## Table of electron affinity, band gap and ionisation energy for films that contain oxygen

Here is what I got for 8 films that contain oxygen. The table lists their electron affinity, band gap and ionisation energy, all calculated with SCAN+rVV10 in VASP 6.6.1. The crystal structures come from a prior HSE06 relaxation.

| crystal | crystal structure | film | electron affinity (eV) | band gap (eV) | ionisation energy (eV) |
|---|---|---|---|---|---|
| GeO2(101) | P4_12_12 | 4.1 Å | 4.56 | 4.1 | 8.70 |
| ZnGeO3(001) | Pnma | 10.0 Å | 5.46 | 1.9 | 7.35 |
| TaGaO4(001) | P2/c | 9.9 Å | 3.92 | 3.4 | 7.29 |
| Bi2SeO6(110) | Ccce | 5.3 Å | 3.29 | 3.4 | 6.68 |
| CaSnO3(11-20) | R-3 | 11.0 Å | 3.71 | 2.8 | 6.56 |
| Sr2ScBiO6(11-20) | R-3 | 11.6 Å | 4.45 | 1.8 | 6.23 |
| LaBiO4(001) | C2/c | 10.3 Å | 4.77 | 1.2 | 5.99 |
| Ca2PtO4(100) | Pbam | 8.6 Å | 3.88 | 0.5 | 4.37 |

The band gap ranges from 0.5 eV for Ca2PtO4(100) up to 4.1 eV for GeO2(101). The band gap and the ionisation energy follow each other fairly well: a larger band gap mostly means a higher ionisation energy, with some exceptions. I'd point to Bi2SeO6(110) and ZnGeO3(001) as one exception. The band gap is 3.4 eV for Bi2SeO6(110) and 1.9 eV for ZnGeO3(001), while the ionisation energy is 6.68 eV for Bi2SeO6(110) and 7.35 eV for ZnGeO3(001), so the ionisation energy of Bi2SeO6(110) is lower despite its larger band gap.